# Ionisation energy and mean nearest-neighbour distance across sheets that contain iodine

For 10 sheets that contain iodine, the ionisation energy and mean nearest-neighbour distance given below were calculated at the PBE level using CP2K 2026.2.

| crystal | ionisation energy (eV) | mean nearest-neighbour distance (Å) |
|---|---|---|
| VIBrO | 5.7 | 2.1611 |
| NbIBrO | 5.3 | 2.2907 |
| TaNbSe2S2I4 | 5.2 | 2.5750 |
| NbSeSI2 | 5.3 | 2.5753 |
| NaAlI4 | 6.0 | 2.8429 |
| NaGaI4 | 6.2 | 2.8757 |
| Cd2I3Cl | 6.5 | 2.9112 |
| NaInI4 | 6.4 | 2.9942 |
| CdI2 | 6.5 | 3.0441 |
| SnPbI4 | 6.1 | 3.2462 |

- In terms of mean nearest-neighbour distance, SnPbI4 (3.2462 Å) and VIBrO (2.1611 Å) mark the two ends of the range.
- The table shows a tendency for mean nearest-neighbour distance and ionisation energy to increase together: where the mean nearest-neighbour distance is larger, the ionisation energy is mostly higher.
- The tendency does not hold for SnPbI4 compared with Cd2I3Cl. Although the mean nearest-neighbour distance of SnPbI4 is larger, 3.2462 Å as opposed to 2.9112 Å, its ionisation energy of 6.1 eV is lower than the 6.5 eV of Cd2I3Cl.